**Selected point defects in crystals that contain bismuth and their calculated maximum atomic spin moment and maximum gap near the Fermi level**

Listed below are 12 point defects in crystals that contain bismuth together with their maximum atomic spin moment and maximum gap near the Fermi level. These quantities were computed with HSE06, and the calculations were run in VASP. The crystal structures used in these calculations had previously been relaxed with r2SCAN.

```
crystal	crystal structure	defect	max. spin moment of an atom (μB)	max. gap near the Fermi level (eV)
MnBi2Te4	–	25% Sn, sheet	4.5	0.481
BiFeO3	R3c	Na-doped, cell of 40 atoms	4.1	1.864
LiRuBi2O6	P2_1/c	Bi-on-Li antisite, cell of 40 atoms	2.0	0.820
Bi2SeO2	I4/mmm	Co-doped, cell of 25 atoms	1.9	1.173
Ba2TaBiO6	R-3	W-doped, cell of 40 atoms	0.7	1.614
Bi2O3	P31c	Ge-doped, cell of 40 atoms	0.3	1.795
ScBiO3	R3c	Pb-doped, cell of 30 atoms	0.3	1.592
Li3BiO4	P2/c	4.17% F	0.2	1.407
BiSbS3	–	Sb-on-S antisite (next to 1 Bi and 2 Sb), sheet, cell of 20 atoms	0.2	0.941
BiSb3Te2Se4	–	Bi-on-Se antisite (site 2 of 4), sheet, cell of 20 atoms	0.2	0.651
SiBiTe3	–	Si-on-Bi antisite, sheet, cell of 30 atoms	0.1	0.802
BiSbTeSe2	–	P-doped, sheet, cell of 35 atoms	0.1	0.985
```

No evident connection between the maximum gap near the Fermi level and the maximum atomic spin moment can be discerned in these data. A comparison of averages gives a mean maximum gap near the Fermi level of 1.466 eV for the 7 crystals that contain oxygen, against 0.772 eV for all other entries. The maximum gap near the Fermi level ranges from 0.481 eV for MnBi2Te4 with 25% Sn to 1.864 eV for Na-doped BiFeO3.